Crystals that contain selenium compared by elastic constant C44 and volume per atom

The table lists elastic constant C44 and volume per atom for 14 crystals that contain selenium, calculated at the GFN1-xTB level with tblite.

| crystal | C44 (GPa) | volume per atom (Å³) |
|---|---|---|
| Ti3SeS2 (P-6m2) | 44.56 | 16.472 |
| BeSe (zinc blende) | 87.70 | 17.012 |
| NbW3Se2S6 (P3m1) | 4.68 | 17.236 |
| W2SeS3 (P3m1) | 13.99 | 17.440 |
| WSeS (P6_3mc) | 15.04 | 17.764 |
| NbMo3Se4S4 (P3m1) | 4.51 | 18.162 |
| ZrW3Se5S3 (P3m1) | 10.87 | 19.246 |
| LiW6Se8 (R-3) | 33.61 | 19.571 |
| LiTi2Se4 (spinel) | 28.43 | 19.889 |
| ZrW3Se8 (P-6m2) | 9.98 | 20.065 |
| ZrWSe3S (P3m1) | 7.11 | 20.785 |
| Zr2CuSe4 (spinel) | 25.43 | 23.328 |
| Zr2AuSe4 (spinel) | 22.54 | 24.196 |
| CdPb4Se5 (I4/mmm) | 11.65 | 25.942 |

Among these crystals, BeSe shows the highest elastic constant C44 and NbMo3Se4S4 the lowest, with 87.70 GPa and 4.51 GPa. Sorting by elastic constant C44 reveals no consistent pattern in the volume per atom.